## Crystals that contain germanium, calculated mean nearest-neighbour distance, density of states near the Fermi level and density

For 13 crystals that contain germanium, VASP 6.6.1 calculations at the r2SCAN level give the mean nearest-neighbour distance, density of states near the Fermi level and density shown below. The column of mean atomic mass follows directly from each formula.

\begin{tabular}{lrrrr}
\hline
crystal & mean atomic mass (u) & mean nearest-neighbour distance (Å) & DOS within 0.2 eV of the Fermi level (states/eV per atom) & density (g/cm³) \\
\hline
Si2GeSnN4 (I-4) & 37.94 & 1.9242 & 0.139 & 4.97 \\
GeB (Iba2) & 41.72 & 1.9219 & 0.119 & 5.22 \\
Cr2GeC (P6\_3/mmc) & 47.16 & 2.1265 & 0.908 & 7.10 \\
GeS (NiAs type) & 52.34 & 2.7287 & 0.117 & 4.31 \\
TiGe (rock salt) & 60.25 & 2.5881 & 0.254 & 5.77 \\
CaGe2 (I4/mmm) & 61.78 & 2.5253 & 0.447 & 4.10 \\
Pd2Ru3Si3Ge2 (Cmmm) & 74.56 & 2.5725 & 0.287 & 9.15 \\
LaMgGe (I4\_1md) & 78.61 & 2.8598 & 0.695 & 5.04 \\
ZrWSi2Ge2 (C2) & 79.42 & 2.5716 & 0.202 & 8.29 \\
Ni2Pd4Ge3 (Amm2) & 84.55 & 2.4311 & 0.299 & 10.04 \\
TiReGe (P-62m) & 102.24 & 2.5508 & 0.215 & 11.31 \\
Pt2SiGe (Pmma) & 122.72 & 2.4651 & 0.169 & 13.32 \\
GeSn2Pb (P-4m2) & 129.31 & 2.7507 & 0.109 & 6.42 \\
\hline
\end{tabular}

Density of states near the Fermi level and density are not clearly related in these data. The density of states near the Fermi level is highest for Cr2GeC, at 0.908 states/eV per atom, and lowest for GeSn2Pb, at 0.109 states/eV per atom.